Calculation setup: PBEsol, code VASP. The table gives electron affinity, ionisation energy, surface energy and band gap for 14 films with (010) faces that contain sulfur.

```
crystal          crystal structure   film  electron affinity (eV)  ionisation energy (eV)  surface energy (J/m²)  band gap (eV)
Na2SO4(010)                   Fddd  4.9 Å                   1.824                     6.4                  0.291            4.6
LiGaS2(010)                 Pna2_1  7.9 Å                   3.470                     6.4                  0.514            2.9
MgZn2CdS4(010)                  Cm  5.9 Å                   3.573                     6.2                  0.494            2.6
SrSnS3(010)                   Pnma  5.8 Å                   4.517                     6.1                  0.544            1.6
Ga2S3(010)                      Cc  6.4 Å                   4.021                     6.1                  0.436            2.1
Zn3HgS4(010)                    Cm  5.8 Å                   3.918                     6.1                  0.398            2.1
MgCd3Se2S2(010)                 Cm  4.2 Å                   3.759                     6.0                  0.353            2.3
Zn2SeS(010)                     Cm  7.8 Å                   3.676                     5.9                  0.444            2.2
Cd4TeSeS2(010)                  Cm  8.6 Å                   4.152                     5.7                  0.275            1.6
AgBi2S3Cl(010)              P2_1/m  9.9 Å                   4.086                     5.2                  0.480            1.1
GaInTeS2(010)                 Imm2  7.5 Å                   3.196                     5.2                  0.329            2.0
Zn5TeSeS3(010)                Imm2  5.9 Å                   3.751                     5.1                  0.456            1.4
NaBiS2(010)                   Fdd2  8.7 Å                   3.928                     4.8                  0.322            0.9
Ge3Te2S(010)                    Cm  8.1 Å                   4.089                     4.8                  0.310            0.7
```

Sorting by band gap roughly sorts by ionisation energy as well, with a larger band gap usually meaning a higher ionisation energy. Compare Zn2SeS(010) with SrSnS3(010): band gap 2.2 eV against 1.6 eV, so Zn2SeS(010) has the larger band gap. Its ionisation energy, 5.9 eV, is still lower than the 6.1 eV of SrSnS3(010).

Another case of this kind concerns MgCd3Se2S2(010) and Ga2S3(010). Of the two, MgCd3Se2S2(010) has the larger band gap, 2.3 eV as opposed to 2.1 eV, whereas its ionisation energy is lower: 6.0 eV against 6.1 eV for Ga2S3(010). The band gap of Na2SO4(010) is the largest in the set (4.6 eV), and that of Ge3Te2S(010) is the smallest (0.7 eV).